For 12 crystals that contain aluminium, the densities were calculated with PBE using Quantum ESPRESSO, and the results are collected in the table below. Unlike the other columns, the mean atomic mass was not calculated. It is fixed by the formula of each crystal.

| crystal | structure | mean atomic mass (u) | density (g/cm³) |
|---|---|---|---|
| VAlO4 | P6_3mc | 23.7 | 1.826 |
| AlBP2 | P-4m2 | 24.9 | 2.583 |
| AlN | rock salt | 20.5 | 4.020 |
| Al3InN4 | P-6m2 | 31.5 | 4.513 |
| V6AlSiC4 | P-6m2 | 34.1 | 5.253 |
| ZrHfAl4C5 | R3m | 39.8 | 5.490 |
| AlAgMo2O8 | P2 | 37.9 | 5.502 |
| Mn2AlC2 | Cmmm | 32.2 | 5.884 |
| Al4CuPt | I422 | 61.1 | 6.479 |
| MnAlInNi | P4/mmm | 63.9 | 7.261 |
| AlAu2PbO4 | P-6m2 | 86.5 | 10.151 |
| MnAlAu2 | Heusler | 119.0 | 12.133 |

- Crystals with a higher density tend to have a higher mean atomic mass as well, although the trend is not perfect.
- Mn2AlC2 and ZrHfAl4C5 go against this tendency. The density is higher for Mn2AlC2 (5.884 g/cm³) than for ZrHfAl4C5 (5.490 g/cm³), whereas the mean atomic mass of Mn2AlC2, 32.2 u, is lower than that of ZrHfAl4C5, 39.8 u.
- Why is ZrHfAl4C5 less dense than Mn2AlC2 despite its heavier atoms? Its atoms occupy more room, 12.04 Å³ per atom compared with 9.08 Å³, and density is the mean atomic mass divided by the volume per atom.